The table below gives calculated values of the density and density of states near the Fermi level for 8 crystals of space group I-4m2. All calculations used AM05 as implemented in SIESTA 5.4.2. It should be kept in mind that calculations of this kind say nothing about whether all of these crystals can be made. Several exist only on paper.

```
crystal    density (g/cm³)  DOS within 0.2 eV of the Fermi level (states/eV per atom)
Ag2PdGeO4              7.9                                                       0.35
SiSn                   5.8                                                       0.40
W4SN                  15.9                                                       0.82
Ag2PdSiO4              7.3                                                       0.34
Ag2PdSnO4              8.2                                                       0.34
Ag2PdPbO4              9.2                                                       0.46
GaSi                   4.9                                                       0.41
CaCoNiP2               5.3                                                       0.75
```

- Within this set, the density of states near the Fermi level shows no evident dependence on the density.
- The 4 crystals that contain palladium have a mean density of states near the Fermi level of 0.37 states/eV per atom, compared with 0.59 states/eV per atom for the rest.
- No consistent direction is found for the density of states near the Fermi level when one element is replaced by heavier ones of its group: Ag2PdSiO4 0.34 states/eV per atom, Ag2PdGeO4 0.35 states/eV per atom, Ag2PdSnO4 0.34 states/eV per atom, Ag2PdPbO4 0.46 states/eV per atom.